Debye temperature, elastic constant C44 and bulk modulus of crystals of space group R-3m

For 16 crystals of space group R-3m, Debye temperature, elastic constant C44 and bulk modulus were calculated with EAM in LAMMPS, and the table gives the results. The mean atomic mass is not a calculated result but follows from the formula.

| crystal | elastic Debye temperature (K) | C44 (GPa) | bulk modulus (GPa) | mean atomic mass (u) |
|---|---|---|---|---|
| Ag4Au | 208.9 | 26 | 109.7 | 126 |
| NiAg | 271.2 | 33 | 127.1 | 83 |
| FeNi2Au | 246.2 | 37 | 132.7 | 93 |
| AlCoAg2 | 315.3 | 39 | 134.0 | 75 |
| Fe4Ni3 | 350.5 | 42 | 137.2 | 57 |
| CoCu | 387.3 | 51 | 140.3 | 61 |
| CoNiCu2 | 407.7 | 58 | 141.5 | 61 |
| Co2Ag3 | 303.7 | 43 | 142.6 | 88 |
| Zr2FeCu3 | 384.5 | 53 | 147.4 | 71 |
| Fe2CoNi | 353.8 | 42 | 148.1 | 57 |
| FeCoNi2 | 401.8 | 54 | 159.6 | 58 |
| Co2NiPd | 354.4 | 51 | 164.4 | 71 |
| Co2Au3 | 227.5 | 40 | 176.2 | 142 |
| Ta3Mo2 | 319.9 | 80 | 214.5 | 147 |
| FeCoPt2 | 270.2 | 51 | 217.2 | 126 |
| PdPt3 | 248.3 | 56 | 272.8 | 173 |

Bulk modulus and elastic constant C44 tend to rise together in this table. An exception is Co2Au3. Its bulk modulus, 176.2 GPa, is higher than that of CoNiCu2, 141.5 GPa, but its elastic constant C44, 40 GPa, is lower than the 58 GPa of CoNiCu2. Of all entries, PdPt3 has the highest bulk modulus (272.8 GPa) and Ag4Au the lowest (109.7 GPa). For Ta3Mo2 and FeCoPt2 the bulk moduli are nearly equal, 214.5 GPa and 217.2 GPa, while the elastic constants C44 differ clearly, 80 GPa and 51 GPa.